Crystals that contain molybdenum: formation energies

For 11 crystals that contain molybdenum, the table gives the formation energies as calculated with PBEsol in GPAW 26.7.0. The column of mean atomic mass needs no calculation. We read it off the formula.

| crystal | structure | mean atomic mass (u) | formation energy (eV/atom) |
|---|---|---|---|
| IrMo2 | fluorite | 128.0 | 0.62 |
| W7Mo | Pm-3 | 172.9 | 0.10 |
| Co6WMo | P4/mmm | 79.2 | -0.07 |
| Hf6Ga2Mo | P-62m | 145.1 | -0.23 |
| WMoSiN | Pmm2 | 80.5 | -0.23 |
| PdMoGe2 | P2_1 | 86.9 | -0.29 |
| TaW2MoSi6Ge2 | I4mm | 79.9 | -0.40 |
| Mo2AsP | Pmm2 | 74.4 | -0.52 |
| W2MoS6O3 | Cmmm | 58.7 | -0.75 |
| K3MoBr6 | Fm-3m | 69.3 | -1.33 |
| NbVWMoO10 | Pmm2 | 41.7 | -2.23 |

We find the highest formation energy for IrMo2, at 0.62 eV/atom, and the lowest formation energy for NbVWMoO10, at -2.23 eV/atom. On the whole, the crystals with the higher formation energy also have the higher mean atomic mass. The tendency fails for Co6WMo against PdMoGe2: the formation energy of Co6WMo is higher (-0.07 eV/atom versus -0.29 eV/atom), and still its mean atomic mass is lower (79.2 u versus 86.9 u).